# Calculated minimum optical phonon frequency, density and maximum zone-centre phonon frequency without LO shift for crystals of space group C2

The numbers in this table are calculated, not measured: minimum optical phonon frequency, density and maximum zone-centre phonon frequency without LO shift for 11 crystals of space group C2, from PET-OMat-S+D3(BJ) runs in UPET 0.3.1.

```
crystal,min. optical phonon at Γ (cm⁻¹),density (g/cm³),"max. phonon at Γ, no LO shift (cm⁻¹)"
Te5Se,49,6.383,155
Hg6TeS5,13,7.551,269
AlB5P3N3,-53,2.044,1273
Na4SiCS6,-36,2.141,897
Li6HS2Br,-68,1.897,1184
AlB5As3N3,41,2.947,1268
AlB5Sb3N3,-134,3.701,1245
Si3Ge3N8,180,4.689,913
ZnGa4CdSe8,41,5.236,263
TiWO5,100,6.486,912
Zn6TeS5,68,4.536,328
```

Of all crystals in the table, Hg6TeS5 has the highest density (7.551 g/cm³) and Li6HS2Br the lowest density (1.897 g/cm³). Density and maximum zone-centre phonon frequency without LO shift tend to move in opposite directions here: where the density is higher, the maximum zone-centre phonon frequency without LO shift is mostly lower.

Hg6TeS5 and Te5Se don't fit this. The density of Hg6TeS5 is higher (7.551 g/cm³ vs. 6.383 g/cm³), but its maximum zone-centre phonon frequency without LO shift of 269 cm⁻¹ is higher than the 155 cm⁻¹ of Te5Se. Same story for AlB5As3N3 versus Li6HS2Br. The density of AlB5As3N3 is higher, 2.947 g/cm³ compared with 1.897 g/cm³, but its maximum zone-centre phonon frequency without LO shift is higher, at 1268 cm⁻¹ against 1184 cm⁻¹ for Li6HS2Br. Where only one element changes down a group, the density goes up every time: AlB5P3N3 2.044 g/cm³, AlB5As3N3 2.947 g/cm³, AlB5Sb3N3 3.701 g/cm³. In the phonon table below, any negative frequency is an imaginary frequency. Where one shows up, the structure isn't stable as it is.